The table below collects the density, maximum zone-centre phonon frequency without LO shift, Poisson's ratio and elastic constant C11 of 6 crystals of two elements, all of which were calculated with PET-OMAD-S in UPET 0.3.1.

```
crystal              density (g/cm³)  max. phonon at Γ, no LO shift (cm⁻¹)  Poisson's ratio  C11 (GPa)
CsSb2 (cubic Laves)            6.348                                  96.3            0.267      64.83
YAu (CsCl type)               10.634                                 106.4            0.329     129.03
HfZn3 (Cu3Au type)             9.812                                 164.6            0.222     112.69
HgS (zinc blende)              7.626                                 169.4            0.390      67.40
V3Ag (Cu3Au type)              7.779                                 279.4            0.429     167.17
LiPd3 (Cu3Au type)             9.765                                 365.8            0.337     180.87
```

The maximum zone-centre phonon frequency without LO shift and the Poisson's ratio broadly move together in this set, so that crystals with a higher maximum zone-centre phonon frequency without LO shift mostly show a higher Poisson's ratio as well. An exception can be seen in HfZn3 compared with CsSb2, since HfZn3 has a higher maximum zone-centre phonon frequency without LO shift (164.6 cm⁻¹ as opposed to 96.3 cm⁻¹) but a lower Poisson's ratio (0.222 as opposed to 0.267). Within this set, V3Ag has the highest Poisson's ratio, at 0.429, whereas HfZn3 has the lowest Poisson's ratio, at 0.222.